Calculated values of the density of states near the Fermi level and work function for 10 films with (11-20) faces are collected in the table. The calculations used PW91 in SIESTA 5.4.2. Before these calculations, the structures had been relaxed with another method, PBEsol.

| crystal | crystal structure | film | DOS within 0.2 eV of the Fermi level (states/eV per atom) | work function (eV) |
|---|---|---|---|---|
| NbN(11-20) | WC type | 8.8 Å | 0.54 | 3.68 |
| IrRu(11-20) | WC type | 5.4 Å | 1.58 | 4.53 |
| TaNbN(11-20) | P3m1 | 7.7 Å | 0.61 | 3.12 |
| HfMoN2(11-20) | P-6m2 | 7.2 Å | 0.42 | 2.70 |
| IrMo(11-20) | WC type | 8.3 Å | 1.09 | 4.19 |
| Ni2Ge(11-20) | P6_3/mmc | 4.0 Å | 1.06 | 4.64 |
| HfTi2(11-20) | P-6m2 | 9.3 Å | 1.54 | 3.75 |
| ZrV2CN2(11-20) | P3m1 | 9.1 Å | 0.53 | 3.11 |
| FeMo2(11-20) | CdI2 type | 8.7 Å | 0.90 | 4.31 |
| HfWC(11-20) | P3m1 | 4.6 Å | 0.57 | 3.12 |

The density of states near the Fermi level ranges from 0.42 states/eV per atom for HfMoN2(11-20) to 1.58 states/eV per atom for IrRu(11-20). A larger work function mostly goes with a higher density of states near the Fermi level in this table. Ni2Ge(11-20) goes against this tendency. Its work function is larger than that of HfTi2(11-20) (4.64 eV against 3.75 eV), yet its density of states near the Fermi level, 1.06 states/eV per atom, is lower than the 1.54 states/eV per atom of HfTi2(11-20). Averaged over the 4 crystals that contain nitrogen, the density of states near the Fermi level is 0.53 states/eV per atom, compared with 1.12 states/eV per atom for the rest. The work function of NbN(11-20) (3.68 eV) is close to that of HfTi2(11-20) (3.75 eV). Their density of states near the Fermi level, however, differs clearly: 0.54 states/eV per atom for NbN(11-20), 1.54 states/eV per atom for HfTi2(11-20).